Using VASP 6.6.1 at the r2SCAN-L level, we calculated the band gaps of 8 crystals of three elements. The table summarizes the results. The crystal structures were relaxed beforehand with HSE06+D3. The mean atomic mass is not a calculated result but follows from the chemical formula.

```
crystal   structure  band gap (eV)  mean atomic mass (u)
CSO             R3m           5.01                    20
GeSeS            Pc           1.94                    61
GeSeS        P2_1/c           1.92                    61
ZrHf4S10       C2/m           1.33                    75
H2C7S6          P-1           1.25                    19
AlIn3Se4         P1           1.14                    86
AlIn3Se4         Cm           1.12                    86
GeSbTe3         R-3           0.38                   115
```

- At the extremes of band gap lie CSO, with 5.01 eV, and GeSbTe3, with 0.38 eV.
- Crystals with a higher mean atomic mass tend to have a smaller band gap.
- Compared with H2C7S6, GeSeS (Pc) has a higher mean atomic mass, 61 u against 19 u, and nevertheless a larger band gap, 1.94 eV against 1.25 eV.
- The mean band gap is 2.29 eV among the 5 crystals that contain sulfur and 0.88 eV among the others.